Band gaps for a set of crystals that contain oxygen

We report the band gaps of 8 crystals that contain oxygen, calculated at the PBE level with SIESTA 5.4.2. Crystal structures were relaxed beforehand with r2SCAN. Mean atomic masses follow directly from the chemical formulae and were not computed.

| crystal | structure | band gap (eV) | mean atomic mass (u) |
|---|---|---|---|
| ZrHf3O8 | Pmm2 | 4.40 | 62.9 |
| Ta2NbVO10 | Pm | 1.37 | 47.6 |
| Zr2HfTiO8 | Amm2 | 2.80 | 44.7 |
| SrCaZrSnO6 | F-43m | 3.93 | 43.4 |
| NbO2 | I4_1/a | 0.25 | 41.6 |
| Mg4Cu3O7 | R-3m | 0.00 | 28.6 |
| SiGeO4 | Pnc2 | 3.22 | 27.5 |
| MgO | zinc blende | 3.61 | 20.2 |

The tabulated values show no consistent link between band gap and mean atomic mass. We find the smallest band gap for Mg4Cu3O7, 0.00 eV, and the largest for ZrHf3O8, 4.40 eV.